Table of band gap and density for crystals of space group Cm that contain phosphorus

The table lists 8 crystals of space group Cm that contain phosphorus with their band gap and density. All values were calculated with PBEsol in VASP. Not every crystal listed here is known to be synthesizable. Some exist only as calculated structures.

\begin{tabular}{lrr}
\hline
crystal & band gap (eV) & density (g/cm³) \\
\hline
Al4PN3 & 0.24 & 2.98 \\
Al3InAs3P & 1.31 & 4.00 \\
AsP2N5 & 2.43 & 4.24 \\
Al2In3As2P3 & 0.89 & 4.39 \\
Ga5SbAs2P4 & 0.00 & 4.69 \\
Al2In4Sb2AsP3 & 0.22 & 4.79 \\
AlIn5SbAs3P2 & 0.00 & 5.13 \\
GaIn5As5P & 0.00 & 5.42 \\
\hline
\end{tabular}

The mean band gap is 0.07 eV for the 3 crystals that contain antimony. It is 0.97 eV for the remaining crystals. Crystals with a larger band gap mostly have a lower density. This is a tendency, and exceptions occur. AsP2N5 and Al4PN3 form an exception. The band gap of AsP2N5 is 2.43 eV, against 0.24 eV for Al4PN3. The density of AsP2N5 is 4.24 g/cm³, which is higher than the 2.98 g/cm³ of Al4PN3.